This table contains 11 crystals that contain tellurium. Their volume per atom, formation energy and effective electron mass were not taken from experiment but calculated with rev-vdW-DF2 in VASP.

```
crystal              volume per atom (Å³)  formation energy (eV/atom)  electron mass (mₑ)
ZnPTe3 (R-3)                       28.238                      −0.024                0.16
Sb6Te3Se4S2 (P-1)                  28.322                      −0.202                0.13
Ge7SnTe2Se5S (Pm)                  24.889                      −0.228                0.23
Bi2Sb2Te3SeS2 (Cm)                 29.997                      −0.244                0.23
Bi3Sb3Te3Se4S2 (P1)                29.289                      −0.259                0.13
Ge7SnTeSe5S2 (Pm)                  23.906                      −0.279                0.24
Mo4Te5Se3 (P3m1)                   23.400                      −0.394                0.59
WMo3Te4Se3S (Pm)                   23.028                      −0.454                0.86
ScSb3Te2Se4 (Cm)                   28.122                      −0.582                0.21
Sb2TeO2 (R3m)                      20.139                      −0.649                0.33
W2TeS3 (C2/m)                      19.788                      −0.713                0.56
```

A tendency is seen for the effective electron mass to be smaller where the volume per atom is larger. An exception to this tendency is Bi2Sb2Te3SeS2: its volume per atom is larger than that of ZnPTe3 (29.997 Å³ against 28.238 Å³), yet its effective electron mass is larger (0.23 mₑ against 0.16 mₑ). The largest volume per atom in the table is found for Bi2Sb2Te3SeS2 (29.997 Å³), the smallest for W2TeS3 (19.788 Å³). Calculations of this kind do not show whether all of these crystals can be made. Some of them exist only on paper.